## Poisson's ratio, bulk modulus and elastic constant C44 of crystals of three elements

The following 17 crystals of three elements are listed with their Poisson's ratio, bulk modulus and elastic constant C44, as calculated in UPET with PET-OMAD-S+D3(BJ).

```
crystal,Poisson's ratio,bulk modulus (GPa),C44 (GPa)
HfRhAs (half-Heusler),0.348,176,73
NaLiCl2 (P4/mmm),0.236,33,17
LiTaO3 (P4/mbm),0.239,163,64
As2Te2S (R3m),0.336,59,45
TiRhAs (half-Heusler),0.352,167,71
Mg2SiSe4 (spinel),0.274,67,39
Zn2IN (P3m1),0.387,58,0
ScInN2 (P3m1),0.362,144,44
Mg4AsCl5 (P-62m),0.359,39,17
BaSnO3 (cubic perovskite),0.237,158,97
ScInN2 (I4_1/amd),0.246,192,134
YSc2N3 (P-3m1),0.188,198,163
AlGa2As3 (I-4m2),0.276,70,50
AlIn4As5 (R3m),0.312,62,23
YScCl6 (R3),0.277,15,6
Hf3Ge3N8 (P-6),0.378,130,34
BaHfS3 (P4mm),0.259,84,35
```

As a tendency, bulk modulus is higher in crystals whose elastic constant C44 is higher. Compare As2Te2S and Hf3Ge3N8: elastic constant C44 45 GPa against 34 GPa, bulk modulus 59 GPa against 130 GPa. Here the higher elastic constant C44 comes with a bulk modulus that is lower. Crystals that contain chlorine (3 of them) average 29 GPa in bulk modulus. The remaining crystals average 123 GPa.